Calculated volume per atom, minimum direct gap and effective electron mass for crystals of three elements

This table holds the volume per atom, minimum direct gap and effective electron mass of 10 crystals of three elements, calculated with PBEsol in Quantum ESPRESSO 7.5.

```
crystal,structure,volume per atom (Å³),minimum direct gap (eV),electron mass (mₑ)
Zn2HgS3,I-4m2,21.1,0.9,0.11
Ga3InP4,P-43m,21.4,1.2,0.12
TiRuTe,half-Heusler,18.7,1.3,0.61
MgZn3O4,P-43m,11.8,1.3,0.21
Li2PdS2,Immm,17.8,1.3,0.38
Al4As3P,P-4m2,22.2,1.3,0.30
ZrSi5N8,I-4,10.5,3.3,1.02
ScTaO4,P-1,10.8,3.5,1.46
SiGeO4,I-4m2,9.6,4.2,0.39
Li2SiO3,Cmc2_1,9.8,5.6,0.56
```

- Al4As3P has the largest volume per atom in the table, 22.2 Å³, and SiGeO4 has the smallest volume per atom, 9.6 Å³.
- On the whole, the volume per atom is smaller where the minimum direct gap is larger.
- One pair that does not fit is Al4As3P (minimum direct gap 1.3 eV, volume per atom 22.2 Å³) and Zn2HgS3 (minimum direct gap 0.9 eV, volume per atom 21.1 Å³). The minimum direct gap of Al4As3P is larger, and still its volume per atom is larger.
- The 4 crystals that contain oxygen have a mean volume per atom of 10.5 Å³, the others one of 18.6 Å³.